Here we collect 19 crystals that contain osmium together with their formation energy and net spin moment per atom. Every value was calculated with PBE+U, using VASP.

```
crystal,structure,formation energy (eV/atom),net moment per atom (μB)
Gd2OsRe3,P6_3/mmc,-0.144,2.33
Gd6Al16Os7,Fm-3m,-0.542,1.53
Eu6Zn15Os8,Fm-3m,0.085,1.44
GdOs2B2,Fddd,-0.434,1.40
EuOs2Si2,Fddd,-0.514,1.40
Cr6OsO12,R-3,-2.031,1.05
EuOs4B4,P4_2/n,-0.261,0.72
Fe2OsReO8,P2_1/m,-1.711,0.70
CoOsO4,C2/m,-1.419,0.44
EuOs4Pb12,Im-3,0.464,0.42
Sr2NiOsO6,I4/m,-2.241,0.40
EuOs4Sb12,Im-3,-0.146,0.39
La4Fe2Os4O19,I222,-2.379,0.29
MnOs2As4O14,P-1,-1.485,0.14
Ca2CoOsO6,P2_1/c,-2.288,0.10
Ca2NiOsO6,P2_1/c,-2.270,0.00
La5CoOs3O16,P-1,-2.740,0.00
La4Cr2Os4O19,I222,-2.493,0.00
Ba2CrOsO6,Fm-3m,-2.465,0.00
```

With formation energies of -0.144 eV/atom and -0.146 eV/atom, Gd2OsRe3 and EuOs4Sb12 are almost alike in this respect, yet the net spin moment per atom is 2.33 μB for the one and 0.39 μB for the other. As a rule of thumb, a higher formation energy goes with a larger net spin moment per atom in this table, with some exceptions. EuOs4Pb12 and Gd6Al16Os7 go against this. Although EuOs4Pb12 has the higher formation energy of the two (0.464 eV/atom and -0.542 eV/atom), its net spin moment per atom of 0.42 μB is smaller than the 1.53 μB of Gd6Al16Os7. The 3 crystals that contain gadolinium have a mean net spin moment per atom of 1.75 μB, the others one of 0.47 μB. Whether all of these crystals can be made is not something these calculations reveal. Some exist only on paper.